## Exercise on crystals that contain silicon: density and mean nearest-neighbour distance

The table below lists the density and mean nearest-neighbour distance of 11 crystals that contain silicon, all calculated with r2SCAN in the unnamed code.

```
crystal            density (g/cm³)  mean nearest-neighbour distance (Å)
Si4GeC3 (P3m1)               3.429                                 1.95
SnSiO4 (Pc)                  3.544                                 1.73
Si5Sn2C (Cmm2)               3.967                                 2.21
ZrTi3Si8 (Amm2)              4.282                                 2.50
Zr2SiC (Pmmn)                5.677                                 2.38
ZrTa2NbSi8 (Amm2)            6.956                                 2.52
Co3PdSi3Ge (Pm)              7.250                                 2.29
Co2Si (P6_3/mmc)             7.819                                 2.29
Cu3Si (I4/mmm)               7.832                                 2.54
NiPdSiGe (Pmn2_1)            7.836                                 2.38
ZrHfSiGe (Pmma)              8.309                                 2.72
```

No crystal in the table exceeds ZrHfSiGe in mean nearest-neighbour distance (2.72 Å), and none falls below SnSiO4 (1.73 Å). Compare the density with the mean nearest-neighbour distance: where one is higher, the other is usually larger too. Compare Co2Si with ZrTi3Si8. Although Co2Si has the higher density of the two (7.819 g/cm³ against 4.282 g/cm³), its mean nearest-neighbour distance of 2.29 Å is smaller than the 2.50 Å of ZrTi3Si8.